Below are the Fermi velocity, density of states near the Fermi level, density and mean nearest-neighbour distance for 13 crystals of two elements. All values come from PBE calculations that I ran in VASP 6.6.1.

| crystal | structure | mean Fermi velocity (×10⁵ m/s) | DOS within 0.2 eV of the Fermi level (states/eV per atom) | density (g/cm³) | mean nearest-neighbour distance (Å) |
|---|---|---|---|---|---|
| CrAl3 | Cu3Au type | 5.765 | 0.4 | 3.724 | 2.7571 |
| InSe | rock salt | 8.043 | 0.5 | 6.186 | 2.9629 |
| Li2Au | R3m | 8.304 | 0.4 | 6.740 | 2.6891 |
| RhGe | zinc blende | 8.117 | 0.4 | 6.968 | 2.3861 |
| CdSb | Pmmm | 11.755 | 0.5 | 7.106 | 3.0966 |
| NbV | P2_1/m | 3.055 | 1.6 | 7.529 | 2.6454 |
| CeZr | R-3m | 2.451 | 2.5 | 7.552 | 3.2750 |
| InPb | CsCl type | 12.448 | 0.5 | 8.944 | 3.3863 |
| Ni3Sn | Fm-3m | 4.593 | 0.7 | 9.353 | 2.5711 |
| CuMo3 | Cu3Au type | 6.160 | 0.6 | 9.879 | 2.7538 |
| WMo3 | R-3m | 7.382 | 0.6 | 12.308 | 2.7436 |
| Ru2W | P-3m1 | 3.664 | 1.0 | 14.327 | 2.6173 |
| CuPt | CsCl type | 3.099 | 1.0 | 15.551 | 2.6177 |

The data show a positive link between density and density of states near the Fermi level, although some crystals may not follow it. Not every crystal fits. Compared with NbV, WMo3 has a higher density (12.308 g/cm³ versus 7.529 g/cm³) but a lower density of states near the Fermi level (0.6 states/eV per atom versus 1.6 states/eV per atom).

The density of NbV, 7.529 g/cm³, is close to that of CeZr, 7.552 g/cm³. Their densities of states near the Fermi level are not close: 1.6 states/eV per atom for NbV and 2.5 states/eV per atom for CeZr. The density ranges from 3.724 g/cm³ for CrAl3 to 15.551 g/cm³ for CuPt.